# Minimum optical phonon frequency, maximum zone-centre phonon frequency without LO shift and volume per atom for crystals of space group P-3m1

For each of 10 crystals of space group P-3m1, the table gives minimum optical phonon frequency, maximum zone-centre phonon frequency without LO shift and volume per atom. These are MACE-MPA-0 results obtained with MACE 0.3.16.

```
crystal     min. optical phonon at Γ (cm⁻¹)  max. phonon at Γ, no LO shift (cm⁻¹)  volume per atom (Å³)
Li4AlGa3O8                             -202                                   884                 10.98
Pb3SO2                                 -136                                   318                 20.84
Zn2PbS3                                 -93                                   268                 19.67
Sc3GaCu4O8                               30                                   712                 12.76
TiTa2SiC2                                40                                   579                 12.71
NiCu3Pt2                                 45                                   240                 13.38
YGa2InO6                                 90                                   671                 12.39
Al3Ru2                                  112                                   342                 15.70
VCo2Si6                                 120                                   370                 13.71
Mg2SiO4                                 138                                   916                 10.82
```

The largest volume per atom belongs to Pb3SO2, at 20.84 Å³. The smallest belongs to Mg2SiO4, at 10.82 Å³. The table shows a tendency toward a lower maximum zone-centre phonon frequency without LO shift in crystals with a larger volume per atom.

Against the tendency: volume per atom 20.84 Å³ for Pb3SO2 and 13.38 Å³ for NiCu3Pt2, maximum zone-centre phonon frequency without LO shift 318 cm⁻¹ and 240 cm⁻¹. The maximum zone-centre phonon frequency without LO shift of Pb3SO2 is thus higher despite its larger volume per atom. The 3 crystals that contain gallium have a mean volume per atom of 12.04 Å³, the others one of 15.26 Å³. Imaginary phonon frequencies appear in the table with a minus sign. A structure with such a frequency is not stable in the form computed.